Computed minimum direct gap, minimum optical phonon frequency and volume per atom for crystals of space group P-43m that contain oxygen

For 6 crystals of space group P-43m that contain oxygen, the table reports the minimum direct gap, minimum optical phonon frequency and volume per atom as calculated with PBEsol in Quantum ESPRESSO.

| crystal | minimum direct gap (eV) | min. optical phonon at Γ (cm⁻¹) | volume per atom (Å³) |
|---|---|---|---|
| CaZn3O4 | 1.47 | 130.82 | 12.91 |
| Hf3SnO8 | 3.98 | 114.91 | 10.97 |
| Zn3CdO4 | 0.25 | 93.38 | 12.76 |
| Au4SO | 1.10 | 34.14 | 20.02 |
| Ag4SO | 0.80 | 16.64 | 20.78 |
| Li4SO | 2.92 | 13.33 | 16.96 |

A larger volume per atom generally goes along with a lower minimum optical phonon frequency in this table, although the trend is not strict. CaZn3O4 runs against this trend. Its volume per atom is larger than that of Hf3SnO8 (12.91 Å³ against 10.97 Å³), yet its minimum optical phonon frequency is higher (130.82 cm⁻¹ against 114.91 cm⁻¹). At 20.78 Å³, the volume per atom of Ag4SO is the largest in the table. The smallest volume per atom belongs to Hf3SnO8, with 10.97 Å³. The mean volume per atom is 19.25 Å³ for the 3 crystals that contain sulfur and 12.21 Å³ for all other entries.